Degrees of spin polarisation near the Fermi level for crystals of three elements

Using LDA (VWN) as implemented in FLEUR, the degrees of spin polarisation near the Fermi level were calculated for 14 crystals of three elements. The results are shown below. Before these calculations, the structures were relaxed with a different method, rev-vdW-DF2. The mean atomic mass is taken from the formula, not computed in the calculations.

```
crystal          mean atomic mass (u)  degree of spin polarisation (%)
CdFeO2 (P4/mmm)                 50.06                             63.7
TaCrTe4 (P2/m)                 123.89                              2.4
TaCrTe4 (P-6m2)                123.89                             27.5
CrPtS4 (P2/m)                   62.55                             46.4
Mn2TeSe (P4mm)                  79.11                             45.5
ReSnSe4 (P2/m)                 103.47                             11.7
ReWS4 (P-6m2)                   83.05                              8.1
CoAuSn4 (C2/m)                 121.79                              7.0
Cr2TeSe (P4mm)                  77.64                             28.4
VWS4 (P-6m2)                    60.50                             10.4
MnTeS (P-6m2)                   71.53                             71.4
Ga2FeS4 (P-3m1)                 46.22                             43.9
V2Ge2O5 (P-3m1)                 36.35                             58.2
ReSnS4 (P3m1)                   72.19                             45.2
```

Here the degree of spin polarisation near the Fermi level and the mean atomic mass tend to move in opposite directions. A case that runs against it is Mn2TeSe, whose degree of spin polarisation near the Fermi level of 45.5 % exceeds the 10.4 % of VWS4, while its mean atomic mass of 79.11 u is higher than the value for VWS4, 60.50 u. We see the same departure from the trend for MnTeS and Ga2FeS4. Although MnTeS has a higher degree of spin polarisation near the Fermi level than Ga2FeS4 (71.4 % versus 43.9 %), its mean atomic mass (71.53 u) is higher than that of Ga2FeS4 (46.22 u).